Calculated density, shear modulus and bulk modulus of crystals that contain lanthanum

Using SevenNet 0.13.0 at the SevenNet-l3i5 level, we obtain the density, shear modulus and bulk modulus of 11 crystals that contain lanthanum, listed in the table.

| crystal | structure | density (g/cm³) | shear modulus (GPa) | bulk modulus (GPa) |
|---|---|---|---|---|
| La2AlFeO6 | Fm-3m | 6.56 | 90 | 103.09 |
| LaAl2B | P6_222 | 4.54 | 18 | 70.86 |
| La2ScAlO6 | P4/mmm | 6.02 | 96 | 176.31 |
| LaAlPbO4 | I4mm | 7.77 | 47 | 139.25 |
| LaSe | rock salt | 6.36 | 29 | 75.15 |
| LaYFe2O6 | P-3m1 | 5.25 | 48 | 146.52 |
| La2Mn2O7 | Fd-3m | 5.91 | 71 | 168.81 |
| LaInAu2O4 | C2/m | 8.34 | 21 | 99.49 |
| La2ScAlO6 | R3 | 5.44 | 47 | 111.85 |
| LaTi2BiO6 | P4/mmm | 7.22 | 43 | 157.94 |
| LaScIn6 | P4/mmm | 7.16 | 13 | 52.34 |

In most cases a higher bulk modulus comes with a higher shear modulus. LaTi2BiO6 departs from this tendency. Its bulk modulus is higher than that of La2AlFeO6 (157.94 GPa against 103.09 GPa), but its shear modulus is lower (43 GPa against 90 GPa). For the 8 crystals that contain oxygen, the mean bulk modulus is 137.91 GPa, compared with 66.12 GPa for the rest. The bulk modulus is highest for La2ScAlO6 (P4/mmm), at 176.31 GPa, and lowest for LaScIn6, at 52.34 GPa.